### Films that contain nitrogen: electron affinity and minimum direct gap

Here are 9 films that contain nitrogen with their electron affinity and minimum direct gap. The values were calculated with r2SCAN+D4, using the unnamed plane-wave code.

| crystal | crystal structure | film | electron affinity (eV) | minimum direct gap (eV) |
|---|---|---|---|---|
| CsCN(010) | Amm2 | 14.4 Å | 1.21 | 5.175 |
| Al2BN3(100) | Cmc2_1 | 13.4 Å | 1.67 | 3.337 |
| AlN(11-20) | wurtzite | 4.7 Å | 2.91 | 2.601 |
| Si3N4(0001) | P6_3/m | 7.3 Å | 3.54 | 2.409 |
| Zn2GaNO2(100) | Cmc2_1 | 4.8 Å | 3.49 | 2.050 |
| Ga2PN(11-20) | P3m1 | 5.3 Å | 4.25 | 1.609 |
| Sr2NF(001) | Fd-3m | 7.9 Å | 1.40 | 1.078 |
| In3P2N(11-20) | P3m1 | 5.9 Å | 4.42 | 0.976 |
| Ga5AsP3N(100) | Imm2 | 7.5 Å | 4.35 | 0.786 |

In3P2N(11-20) has the largest electron affinity in the table, at 4.42 eV. The smallest electron affinity belongs to CsCN(010), at 1.21 eV. On the whole, the electron affinity goes down as the minimum direct gap goes up: where the minimum direct gap is larger, the electron affinity is mostly smaller. Compare Si3N4(0001) with Sr2NF(001): the minimum direct gap is 2.409 eV for Si3N4(0001) and 1.078 eV for Sr2NF(001), so Si3N4(0001) has the larger minimum direct gap. Even so, its electron affinity of 3.54 eV is larger than the 1.40 eV of Sr2NF(001).